# Computed electron affinity, surface energy and mean nearest-neighbour distance for a set of films with (100) faces

The table below gives the electron affinity, surface energy and mean nearest-neighbour distance of 8 films with (100) faces, as calculated with LDA in GPAW.

\begin{tabular}{lrrrrr}
\hline
crystal & crystal structure & film & electron affinity (eV) & surface energy (J/m²) & mean nearest-neighbour distance (Å) \\
\hline
ZrO2(100) & P4\_2/nmc & 3.6 Å & 2.8 & 1.16 & 1.955 \\
TiNbO4(100) & P-42\_1m & 9.4 Å & 4.8 & 1.10 & 1.875 \\
GaAlP2(100) & Pmn2\_1 & 3.8 Å & 4.1 & 0.82 & 2.284 \\
Ga3Sb2As(100) & I-4m2 & 4.2 Å & 4.3 & 0.58 & 2.491 \\
K2NiAs2(100) & Cmcm & 6.4 Å & 1.9 & 0.31 & 2.596 \\
ZnHg4Te5(100) & Imm2 & 9.0 Å & 4.3 & 0.28 & 2.667 \\
Bi2Se3(100) & Pnma & 17.5 Å & 4.6 & 0.23 & 2.765 \\
RbGaF4(100) & I-4m2 & 11.1 Å & 3.9 & 0.08 & 1.969 \\
\hline
\end{tabular}

The electron affinity ranges from 1.9 eV for K2NiAs2(100) to 4.8 eV for TiNbO4(100). For the crystals listed, knowledge of the electron affinity gives little indication of the mean nearest-neighbour distance.